## Table of density of states near the Fermi level, lattice parameter c and elastic constant C12 for crystals of space group P6/mmm

The table below lists the density of states near the Fermi level, lattice parameter c and elastic constant C12 of 6 crystals of space group P6/mmm, calculated with rev-vdW-DF2 in CP2K.

```
crystal  DOS within 0.2 eV of the Fermi level (states/eV per atom)  c (Å)  C12 (GPa)
YB2                                                           0.32   3.85      51.60
ScB2                                                          0.31   3.51      46.97
MoB2                                                          0.50   3.36     127.75
NbB2                                                          0.34   3.33     118.47
TaB2                                                          0.34   3.32     150.59
TiB2                                                          0.14   3.22      66.83
```

In general, the density of states near the Fermi level tends to be higher where the elastic constant C12 is higher, though not in every case. For TaB2 (elastic constant C12 150.59 GPa, density of states near the Fermi level 0.34 states/eV per atom) and MoB2 (elastic constant C12 127.75 GPa, density of states near the Fermi level 0.50 states/eV per atom), the tendency fails: the higher elastic constant C12 belongs to TaB2, yet its density of states near the Fermi level is lower. Of all entries, ScB2 has the lowest elastic constant C12 at 46.97 GPa, and TaB2 the highest at 150.59 GPa.